Data set on lithium vacancies in crystals that contain oxygen: outward shift of the neighbours and maximum shift of a host atom

In the table, 9 lithium vacancies in crystals that contain oxygen are listed together with their outward shift of the neighbours and maximum shift of a host atom, obtained from SevenNet-0 calculations performed in SevenNet 0.13.0.

| crystal | crystal structure | defect | mean outward shift of neighbours (Å) | max. shift of a host atom (Å) |
|---|---|---|---|---|
| LiAlO2 | R-3m | Li vacancy, −0.75% biaxial strain in the (0001) plane, cell of 27 atoms | 0.05 | 0.066 |
| LiTaO3 | R3c | Li vacancy, cell of 39 atoms | 0.10 | 0.123 |
| Li2TaNbO6 | R3 | Li vacancy (site 1 of 2), cell of 39 atoms | 0.10 | 0.127 |
| LiCrO2 | C2/m | Li vacancy, cell of 31 atoms | 0.07 | 0.151 |
| Li3PO4 | Pmn2_1 | Li vacancy (site 1 of 2), cell of 31 atoms | 0.17 | 0.196 |
| Li3CrO4 | Pmn2_1 | Li vacancy (site 2 of 2), cell of 31 atoms | 0.16 | 0.201 |
| Li4Nb3Mn3Te2O16 | Cm | Li vacancy (site 1 of 4), cell of 27 atoms | 0.13 | 0.212 |
| Li2SiO3 | Cmc2_1 | Li vacancy, cell of 47 atoms | 0.17 | 0.269 |
| Li2HfMoO6 | R3 | Li vacancy (3-fold site), cell of 39 atoms | 0.14 | 1.111 |

The maximum shifts of a host atom roughly follow the outward shifts of the neighbours, with the larger maximum shifts of a host atom found mostly among the crystals of larger outward shift of the neighbours. A counterexample is the Li vacancy in Li3PO4, whose outward shift of the neighbours (0.17 Å) is larger than that of the Li vacancy in Li2HfMoO6 (0.14 Å) but whose maximum shift of a host atom (0.196 Å) is smaller than the value for the Li vacancy in Li2HfMoO6 (1.111 Å).